The table below gives the change in volume per atom, distance to the site's neighbours and maximum gap near the Fermi level for 7 sulfur-doped crystals that contain phosphorus. All values were obtained from GFN1-xTB calculations carried out in tblite.

| crystal | crystal structure | defect | change in volume (%) | mean distance to neighbours (Å) | max. gap near the Fermi level (eV) |
|---|---|---|---|---|---|
| BP | I-4m2 | S-doped, +1.6% biaxial strain in the (001) plane, cell of 32 atoms | -0.255 | 2.02 | 1.99 |
| B6AsP5 | Cm | S-doped, cell of 36 atoms | 0.207 | 2.02 | 1.97 |
| B3AsP2 | Imm2 | S-doped, cell of 30 atoms | -0.404 | 2.02 | 1.90 |
| B3PN2 | Cm | S-doped, cell of 36 atoms | 4.049 | 1.92 | 1.72 |
| B3As2P | Imm2 | S-doped, cell of 30 atoms | -0.754 | 2.00 | 1.66 |
| B3P2N | Cmc2_1 | S-doped, cell of 48 atoms | 3.632 | 1.89 | 1.46 |
| B2PN | Cm | S-doped, cell of 24 atoms | 6.916 | 1.98 | 0.95 |

- Among the crystals considered, S-doped BP has the largest maximum gap near the Fermi level (1.99 eV), whereas S-doped B2PN has the smallest maximum gap near the Fermi level (0.95 eV).
- In general, the maximum gap near the Fermi level increases with the distance to the site's neighbours, so that a larger distance to the site's neighbours mostly goes along with a larger maximum gap near the Fermi level.
- For S-doped B3As2P and S-doped B3PN2 the trend is reversed: S-doped B3As2P has the larger distance to the site's neighbours of the two (2.00 Å against 1.92 Å), while its maximum gap near the Fermi level is smaller (1.66 eV against 1.72 eV).
- For the 3 crystals that contain nitrogen, we obtain a mean maximum gap near the Fermi level of 1.38 eV, while the rest average 1.88 eV.